**Calculated quasiparticle mass enhancement and Sommerfeld coefficient for crystals of space group Pm-3**

These 11 crystals of space group Pm-3 are listed with their quasiparticle mass enhancement and Sommerfeld coefficient, which we calculated with PBEsol+DMFT in w2dynamics 1.1.5 on the bands of Quantum ESPRESSO 7.5. We used structures already relaxed with r2SCAN and did not relax them again. The calculations assume a paramagnet at 600 K. The mean atomic mass is not a calculated result. It follows directly from the formula.

| crystal | mass enhancement | mean atomic mass (u) | Sommerfeld coefficient γ (mJ/(K²·mol of atoms)) |
|---|---|---|---|
| Ti6InSn | 1.347 | 65.1 | 5.355 |
| V6AlSn | 1.427 | 56.4 | 7.370 |
| Nb6AlSn | 1.132 | 87.9 | 4.447 |
| Nb6InSn | 1.141 | 98.9 | 5.075 |
| RhIrMo6 | 1.137 | 108.9 | 3.601 |
| V6CoRh | 1.308 | 58.4 | 2.380 |
| Nb6CoRh | 1.245 | 89.9 | 2.434 |
| Nb6AlSb | 1.128 | 88.3 | 4.696 |
| V6SiSn | 1.343 | 56.6 | 5.881 |
| AlPtMo6 | 1.099 | 99.7 | 1.310 |
| Nb6AlGa | 1.135 | 81.8 | 4.290 |

Looking at quasiparticle mass enhancement, the range runs from 1.099 for AlPtMo6 up to 1.427 for V6AlSn. Crystals with a higher mean atomic mass tend to have a smaller quasiparticle mass enhancement, though not in every case. Take Nb6InSn and Nb6AlSn: the mean atomic mass is higher for Nb6InSn (98.9 u against 87.9 u), but the quasiparticle mass enhancement is larger (1.141 against 1.132). Averaged over the 3 crystals that contain vanadium, the quasiparticle mass enhancement is 1.359, against 1.171 for the rest.